Calculated volume per atom, band gap and density for crystals of space group P-43m

For 6 crystals of space group P-43m, the table gives volume per atom, band gap and density. Everything in it was computed with MS2 in VASP 6.6.1. Mean atomic mass is just worked out from the formula, so it isn't a computed result like the other columns.

```
crystal   volume per atom (Å³)  mean atomic mass (u)  band gap (eV)  density (g/cm³)
GaAl3N4                 10.571                 25.84            3.7              4.1
Al3InSb4                30.581                 85.35            1.2              4.6
In4AsP3                 26.350                 78.39            0.7              4.9
In4SbP3                 27.768                 84.25            0.3              5.0
In4BiP3                 28.400                 95.15            0.0              5.6
CrReO4                  13.794                 50.37            0.0              6.1
```

- Going up in mean atomic mass, the volume per atom mostly goes up as well: a higher mean atomic mass tends to come with a larger volume per atom.
- In4BiP3 and Al3InSb4 go against it. The mean atomic mass of In4BiP3 is higher than that of Al3InSb4 (95.15 u and 85.35 u), but the volume per atom of In4BiP3 is smaller: 28.400 Å³ compared with 30.581 Å³.
- Taking the 3 crystals that contain phosphorus as one group, their mean volume per atom is 27.506 Å³, while the other crystals average 18.315 Å³.